All 19 crystals of space group P3m1 that contain phosphorus in the table were run through the unnamed plane-wave code with PBEsol to obtain their minimum direct gap, elastic constant C12, estimated Vickers hardness and transverse speed of sound. Whether every crystal listed here can actually be made is not settled by calculations like these, and some are known only on paper.

| crystal | minimum direct gap (eV) | C12 (GPa) | estimated Vickers hardness (GPa) | transverse speed of sound (km/s) |
|---|---|---|---|---|
| B3AsPN | 0.24 | 155.78 | 16.4 | 5.164 |
| AlGaSbP | 0.24 | 43.93 | 5.6 | 2.934 |
| AlIn5As3P3 | 0.31 | 43.05 | 4.7 | 2.517 |
| Al2In4As5P | 0.31 | 45.08 | 4.6 | 2.477 |
| Al4SbAs2P | 0.49 | 46.95 | 5.4 | 3.161 |
| Al6SbAs4P | 0.53 | 48.00 | 5.5 | 3.176 |
| Al6Sb2AsP3 | 0.56 | 43.92 | 5.7 | 3.333 |
| AlB2SbP2 | 0.56 | 52.17 | 11.2 | 4.376 |
| AlGa2In3P6 | 0.63 | 50.37 | 5.8 | 3.000 |
| Al3SbAsP | 0.64 | 42.34 | 5.5 | 3.201 |
| Al2GaB3P6 | 0.69 | 49.65 | 10.9 | 4.886 |
| Ga5InP6 | 0.84 | 51.31 | 7.1 | 3.317 |
| AlGa5As2P4 | 0.88 | 42.85 | 7.0 | 3.314 |
| Al3Ga2InP6 | 1.09 | 55.52 | 6.5 | 3.563 |
| AlGa2AsP2 | 1.31 | 49.13 | 7.2 | 3.445 |
| Al2GaAs2P | 1.33 | 48.07 | 6.5 | 3.341 |
| Al2InAs2P | 1.38 | 46.29 | 5.5 | 2.988 |
| Al5GaAs3P3 | 1.48 | 49.83 | 6.5 | 3.594 |
| Al5InP6 | 1.63 | 58.56 | 6.2 | 3.816 |

- At the top of the range sits B3AsPN, with a transverse speed of sound of 5.164 km/s. Al2In4As5P is at the bottom with 2.477 km/s.
- Set side by side, estimated Vickers hardness and transverse speed of sound mostly move in the same direction, a higher estimated Vickers hardness going with a higher transverse speed of sound.
- Not every pair follows the tendency. The estimated Vickers hardness of Ga5InP6 is higher than that of Al5InP6 (7.1 GPa versus 6.2 GPa), while its transverse speed of sound of 3.317 km/s is lower than the 3.816 km/s of Al5InP6.